Results for crystals that contain lead: minimum optical phonon frequency, volume per atom and maximum zone-centre phonon frequency without LO shift

Listed below are the minimum optical phonon frequency, volume per atom and maximum zone-centre phonon frequency without LO shift of 7 crystals that contain lead. All values were calculated at the MACE-MPA-0 level, with MACE used throughout.

| crystal | structure | min. optical phonon at Γ (cm⁻¹) | volume per atom (Å³) | max. phonon at Γ, no LO shift (cm⁻¹) |
|---|---|---|---|---|
| Zn3PbS4 | P3m1 | 14 | 23.25 | 312 |
| GaPbBiTe4 | I-4m2 | -118 | 34.99 | 167 |
| HfSnPb2O6 | R3m | -85 | 14.47 | 731 |
| La2AgAu4Pb | R-3m | 27 | 24.12 | 104 |
| TaPb2BiO6 | I4/m | -121 | 15.41 | 731 |
| VPbB2O6 | R-3 | 74 | 11.60 | 1082 |
| Pd4SiPb | Pmmn | -100 | 16.83 | 364 |

The highest maximum zone-centre phonon frequency without LO shift in the table is found for VPbB2O6 (1082 cm⁻¹), and the lowest for La2AgAu4Pb (104 cm⁻¹). Where the volume per atom is larger, the maximum zone-centre phonon frequency without LO shift is mostly lower. Not every pair fits. For GaPbBiTe4 the volume per atom is 34.99 Å³ and the maximum zone-centre phonon frequency without LO shift is 167 cm⁻¹. For La2AgAu4Pb they are 24.12 Å³ and 104 cm⁻¹. The maximum zone-centre phonon frequency without LO shift of GaPbBiTe4 is higher, although its volume per atom is larger. For the 3 entries that contain oxygen, the maximum zone-centre phonon frequency without LO shift averages 848 cm⁻¹. The remaining entries average 237 cm⁻¹.

Negative entries in the phonon frequency table denote imaginary frequencies. Their presence indicates that the structure is unstable in the form considered.